Computed effective electron mass, minimum direct gap and effective hole mass for a set of crystals that contain lead

Listed here are 11 crystals that contain lead together with their effective electron mass, minimum direct gap and effective hole mass, as calculated in FLEUR MaX-R8.1 at the WC level. All structures used here had previously been relaxed with PBEsol. Mean atomic masses are taken from the chemical formula rather than from the calculations.

| crystal | structure | electron mass (mₑ) | mean atomic mass (u) | minimum direct gap (eV) | hole mass (mₑ) |
|---|---|---|---|---|---|
| HgPbSe2 | P3m1 | 0.12 | 141.43 | 0.54 | 0.514 |
| PbTe | rock salt | 0.12 | 167.40 | 0.64 | 0.100 |
| TiPbTeO2 | P4mm | 0.58 | 82.93 | 0.70 | 0.483 |
| PbTe | P6_3/mmc | 0.15 | 167.40 | 1.03 | 0.194 |
| CaPbSe2 | R-3m | 0.19 | 101.31 | 1.26 | 0.268 |
| SrPbSe2 | R-3m | 0.20 | 113.19 | 1.36 | 0.322 |
| ZnPbSeS | R3m | 0.46 | 95.90 | 1.44 | 0.623 |
| CsNaPb2Br6 | P4/mmm | 0.21 | 104.97 | 1.47 | 0.144 |
| MgPb2SeS2 | P3m1 | 0.52 | 96.97 | 1.52 | 0.664 |
| CsNaPb2Cl6 | P4/mmm | 0.27 | 78.30 | 1.87 | 0.183 |
| Sr2HfPbO6 | Fm-3m | 0.31 | 65.69 | 2.62 | 1.240 |

On the whole, the mean atomic mass tends to be lower where the effective electron mass is larger. The tendency does not hold for MgPb2SeS2 and CsNaPb2Cl6. Although MgPb2SeS2 has a larger effective electron mass (0.52 mₑ, against 0.27 mₑ for CsNaPb2Cl6), its mean atomic mass of 96.97 u is higher than the 78.30 u of CsNaPb2Cl6.

Some of the crystals here exist only on paper, and calculations of this sort cannot show which of them can be made.